## Point defects in crystals that contain oxygen: maximum atomic spin moment and maximum gap near the Fermi level

The table below lists the maximum atomic spin moment and maximum gap near the Fermi level of 8 point defects in crystals that contain oxygen, calculated with PBE in Quantum ESPRESSO 7.5.

```
crystal    crystal structure                                                                  defect  max. spin moment of an atom (μB)  max. gap near the Fermi level (eV)
YFe3B4O12                R32                                                                 4.17% N                             3.807                                0.36
BaTiO3                   R3m  Ti vacancy, +1.2% biaxial strain in the (0001) plane, cell of 34 atoms                             0.284                                2.58
Y2Hf2O7                Fd-3m                                              Bi-doped, cell of 44 atoms                             0.162                                2.38
AlCuO2              P6_3/mmc  Al vacancy, −2.4% biaxial strain in the (0001) plane, cell of 31 atoms                             0.245                                1.58
ScAlO3                   R32                                                                 16.7% F                             0.255                                3.60
AlBi3O6                   R3                                              Ge-doped, cell of 30 atoms                             0.125                                1.89
Si4SN4O                   Cm                               N vacancy (site 1 of 2), cell of 29 atoms                             0.052                                1.40
SiO2                    C2/c                                              Bi-doped, cell of 36 atoms                             0.204                                4.04
```

The largest maximum atomic spin moment in the table was found for YFe3B4O12 with 4.17% N, at 3.807 μB. The smallest maximum atomic spin moment was that of the N vacancy in Si4SN4O, at 0.052 μB. We found no clear connection between the maximum gap near the Fermi level and the maximum atomic spin moment of these crystals.